Films that contain gold, calculated surface energy and mean nearest-neighbour distance

Quantum ESPRESSO 7.5 calculations with PBEsol provided the surface energy and mean nearest-neighbour distance of the 11 films that contain gold in the table.

| crystal | crystal structure | film | surface energy (J/m²) | mean nearest-neighbour distance (Å) |
|---|---|---|---|---|
| Au2O3(010) | Fdd2 | 6.4 Å | 1.3 | 1.9648 |
| SrAuSi3(100) | I4mm | 8.8 Å | 0.8 | 2.5914 |
| SrAu2As2(100) | P4/nmm | 6.8 Å | 0.6 | 2.6975 |
| Cd2Au3(001) | C2/m | 4.7 Å | 0.9 | 2.7360 |
| Au3Pt(010) | C2/m | 7.1 Å | 1.5 | 2.7418 |
| MgAu(110) | CsCl type | 9.2 Å | 1.0 | 2.7760 |
| AgAu(11-20) | WC type | 10.1 Å | 1.2 | 2.7825 |
| LiAu3(111) | Cu3Au type | 11.5 Å | 1.0 | 2.7933 |
| AgAu2(010) | Immm | 6.1 Å | 1.2 | 2.8471 |
| InAu3(100) | Pmmn | 7.1 Å | 0.9 | 2.9054 |
| Ca3Au(100) | Pnma | 7.8 Å | 0.6 | 3.0642 |

Among the crystals listed, the surface energy gives no clear indication of the mean nearest-neighbour distance. Ca3Au(100) has the largest mean nearest-neighbour distance in the table, 3.0642 Å. The smallest value, 1.9648 Å, belongs to Au2O3(010).